**Crystals that contain aluminium: Fermi velocity and density of states near the Fermi level**

Calculated Fermi velocity and density of states near the Fermi level for 12 crystals that contain aluminium. Method: PW91. Code: Elk. Relaxation was done separately, with PBEsol. Mean atomic mass here is a formula value, not an output of the runs.

```
crystal  structure  mean Fermi velocity (×10⁵ m/s)  mean atomic mass (u)  DOS within 0.2 eV of the Fermi level (states/eV per atom)
Al3Cu       I4/mmm                           12.38                 36.12                                                      0.341
AlAg          R-3m                            9.29                 67.43                                                      0.347
AlGa          R-3m                           14.07                 48.35                                                      0.400
SrAlSi       P-6m2                            5.75                 47.56                                                      0.409
MgAl          R-3m                           11.55                 25.64                                                      0.418
TiAl3       I4/mmm                            4.57                 32.20                                                      0.440
AlIn          R-3m                           13.43                 70.90                                                      0.449
TaAl       WC type                            5.77                103.97                                                      0.503
BaAlSi       P-6m2                            4.18                 64.13                                                      0.564
NbAl       WC type                            4.78                 59.94                                                      0.697
VAl        WC type                            3.54                 38.96                                                      0.713
TiAl       WC type                            2.96                 37.42                                                      1.219
```

AlGa has the highest Fermi velocity in the table, 14.07 ×10⁵ m/s. TiAl has the lowest, 2.96 ×10⁵ m/s. Where the Fermi velocity is higher, the density of states near the Fermi level is mostly lower. Not all pairs follow. For AlIn, Fermi velocity is 13.43 ×10⁵ m/s and density of states near the Fermi level is 0.449 states/eV per atom. For AlAg, Fermi velocity is 9.29 ×10⁵ m/s and density of states near the Fermi level is 0.347 states/eV per atom. So the higher Fermi velocity comes with the higher density of states near the Fermi level here. VAl 3.54 ×10⁵ m/s, NbAl 4.78 ×10⁵ m/s, TaAl 5.77 ×10⁵ m/s. Going down the group, Fermi velocity increases each time.